# Maximum atomic spin moment, distance to the site's neighbours and maximum gap near the Fermi level in point defects in crystals that contain tin

The table below lists the maximum atomic spin moment, distance to the site's neighbours and maximum gap near the Fermi level of 7 point defects in crystals that contain tin, all of which I calculated with r2SCAN in VASP 6.6.1.

```
crystal,crystal structure,defect,max. spin moment of an atom (μB),mean distance to neighbours (Å),max. gap near the Fermi level (eV)
Cs2SnCl6,Fm-3m,"Sc-doped, cell of 36 atoms",0.105,2.4873,3.3
K2SnAs2,Ibam,"Bi-doped, cell of 30 atoms",0.105,2.8014,0.6
HfSi2SnO8,I-4m2,25% In,0.106,1.9913,3.1
Mg4Si2GeSnN8,P1,"Sb-doped, cell of 32 atoms",0.236,2.0848,2.0
Ba2TiSnO6,Fm-3m,4.17% P,0.350,2.3036,1.5
HfSn3O8,C222,4.17% N,0.626,2.1170,2.1
WSnO5,C2,"Al-doped, cell of 28 atoms",0.707,1.9359,1.9
```

A larger distance to the site's neighbours mostly goes with a smaller maximum atomic spin moment in this table. The maximum atomic spin moment of Ba2TiSnO6 with 4.17% P is larger than that of HfSi2SnO8 with 25% In (0.350 μB against 0.106 μB), even though Ba2TiSnO6 with 4.17% P has the larger distance to the site's neighbours (2.3036 Å against 1.9913 Å). No crystal here exceeds the distance to the site's neighbours of Bi-doped K2SnAs2, which is 2.8014 Å, and none falls below that of Al-doped WSnO5, which is 1.9359 Å.